# Crystals that contain nitrogen: density, elastic constant C13, elastic constant C12 and elastic constant C33

14 crystals that contain nitrogen, each with its density, elastic constant C13, elastic constant C12 and elastic constant C33. The numbers come from my PBEsol calculations in VASP 6.6.1.

```
crystal     structure  density (g/cm³)  C13 (GPa)  C12 (GPa)  C33 (GPa)
TaWN             P3m1            16.57     289.78        195     454.25
Ta2WN3          P-62m            14.66     220.70        286     653.44
Ta5NbN6         P-62m            13.32     176.52        229     713.78
Ti2InN3         P-3m1             6.72     146.75        154     425.16
Pt2IN           P-4m2            12.06     132.20         81     218.88
Ti3AlN2      P6_3/mmc             4.71     115.76         88     339.34
Lu3InN4        P4/mmm            11.20     101.89         89     371.65
Y3InN4           R-3m             6.56      91.85        102     318.32
AlGa3As2N2      P-4m2             5.41      83.64         59     141.96
Al4GaAs3N2      I-4m2             4.16      76.78         61     135.39
PbCN2            R-3m             6.04      56.47         42     149.99
Mg6SbPN2       P4/mmm             3.54      47.41         51     170.78
CsZn4AsN2      P4/mmm             6.03      23.57         39      88.17
Li2AgN         P4/mmm             3.61      20.12          5     257.65
```

Ta2WN3 has the highest elastic constant C12 in the table, 286 GPa. Li2AgN has the lowest, 5 GPa. A higher elastic constant C13 tends to go with a higher elastic constant C12, though not in every case.

Pt2IN and Y3InN4 go against this. Pt2IN has the higher elastic constant C13 (132.20 GPa against 91.85 GPa), yet its elastic constant C12 is lower: 81 GPa against 102 GPa. Crystals that contain tantalum (3 of them) show a mean elastic constant C12 of 237 GPa. The others show 70 GPa.